This page collects the density, mean nearest-neighbour distance and formation energy of 14 crystals of four elements, as calculated with PBEsol in VASP. The mean atomic mass was worked out from the formula of each crystal, not from the calculations.

```
crystal,density (g/cm³),mean nearest-neighbour distance (Å),formation energy (eV/atom),mean atomic mass (u)
InSbTe2Se (Cm),6.369,2.79,-0.218,114
Sn4Te3SeS4 (Cm),5.503,2.69,-0.273,89
Ca2Eu2As2O (I4/mmm),5.726,2.60,-1.774,79
Ti3MoSi3Ge (Pmm2),5.675,2.55,-0.478,50
Ta6ZnBeGa2 (Amm2),13.856,2.48,-0.198,130
Al2In4SbP5 (Cm),4.377,2.48,-0.223,66
Co2Pt5RuSi8 (Cm),10.661,2.34,-0.732,89
Y2Sc2AlN5 (R-3m),5.116,2.25,-1.750,36
K2NbVO6 (Fm-3m),4.509,2.07,-2.425,32
Al4Ga3As2N5 (R3m),4.754,2.05,-0.826,38
Cd2GePbO6 (R3),8.209,2.00,-1.229,60
TaGaN2O (C2/m),8.164,1.93,-1.142,59
ZnFeCo4O8 (R3m),6.231,1.91,-1.218,35
Ta2AsPO10 (C2),5.592,1.71,-2.371,45
```

The mean atomic mass and the mean nearest-neighbour distance go roughly together in this table, in that a higher mean atomic mass usually comes with a larger mean nearest-neighbour distance. Comparing TaGaN2O and Y2Sc2AlN5 shows an exception. The mean atomic mass is higher for TaGaN2O (59 u) than for Y2Sc2AlN5 (36 u). The mean nearest-neighbour distance, however, is smaller for TaGaN2O (1.93 Å) than for Y2Sc2AlN5 (2.25 Å). The mean nearest-neighbour distance is largest for InSbTe2Se and smallest for Ta2AsPO10, at 2.79 Å and 1.71 Å respectively.